## Table of calculated maximum gap near the Fermi level and distance to the site's neighbours for point defects in crystals that contain antimony

The table below lists the maximum gap near the Fermi level and distance to the site's neighbours of 7 point defects in crystals that contain antimony, calculated with rev-vdW-DF2 in VASP.

```
crystal      crystal structure                             defect  max. gap near the Fermi level (eV)  mean distance to neighbours (Å)
SbI3                       R-3         As-doped, cell of 32 atoms                               1.926                            2.900
Sb2S3                     Pnma          I-doped, cell of 40 atoms                               1.004                            3.037
ScGe2SbTe5                P3m1         Hg-doped, cell of 36 atoms                               0.425                            3.131
ScGe2SbSe5                P3m1                           12.5% Ga                               0.424                            2.834
Ge2Sb2Te5                P-3m1         Ag-doped, cell of 36 atoms                               0.388                            2.971
GeSb2Se4                     –  Sn-doped, sheet, cell of 28 atoms                               0.301                            2.943
GeBi2Sb2Te7               P3m1         Cl-doped, cell of 36 atoms                               0.250                            2.994
```

The distance to the site's neighbours ranges from 2.834 Å for ScGe2SbSe5 with 12.5% Ga to 3.131 Å for Hg-doped ScGe2SbTe5. The maximum gap near the Fermi level and the distance to the site's neighbours do not appear to be related in any systematic way here. The mean distance to the site's neighbours is 3.032 Å for the 3 crystals that contain tellurium and 2.929 Å for all other crystals in the table.